This page collects calculated values of mean nearest-neighbour distance and surface energy for 16 films with (10-10) faces. All calculations were carried out in LAMMPS with EAM.

```
crystal        crystal structure    film  mean nearest-neighbour distance (Å)  surface energy (J/m²)
CoPt(10-10)                 R-3m   6.2 Å                                2.521                    2.6
Ag(10-10)                    hcp  12.3 Å                                2.864                    0.7
Cu(10-10)                    hcp   6.6 Å                                2.519                    1.3
Zr(10-10)                    hcp  13.8 Å                                3.151                    1.5
W2Mo(10-10)                P-3m1  15.4 Å                                2.702                    3.0
Ru(10-10)                    hcp  18.6 Å                                2.651                    2.9
NiAu(10-10)                 R-3m   4.9 Å                                2.516                    1.3
Co(10-10)                    hcp  13.0 Å                                2.474                    2.4
Fe2Ni(10-10)               P-3m1  10.5 Å                                2.378                    1.8
Ni2Cu7(10-10)              P-31m   7.5 Å                                2.504                    2.4
WMo2(10-10)            CdI2 type   7.6 Å                                2.671                    2.6
MgAl(10-10)                 R-3m   8.8 Å                                2.875                    0.7
Al3Ni2(10-10)              P-3m1  10.5 Å                                2.417                    1.9
TaW6(10-10)                  R-3  10.3 Å                                2.707                    2.7
Cu5W(10-10)               P6_322   7.7 Å                                2.491                    2.1
AlAg(10-10)                 R-3m   5.1 Å                                2.739                    1.1
```

Although their mean nearest-neighbour distances are almost equal, at 2.516 Å and 2.504 Å, NiAu(10-10) and Ni2Cu7(10-10) differ markedly in surface energy: 1.3 J/m² against 2.4 J/m². The mean nearest-neighbour distance and the surface energy appear to be unrelated for the crystals considered here. The 4 crystals that contain tungsten have a mean surface energy of 2.6 J/m², compared with 1.7 J/m² for the others.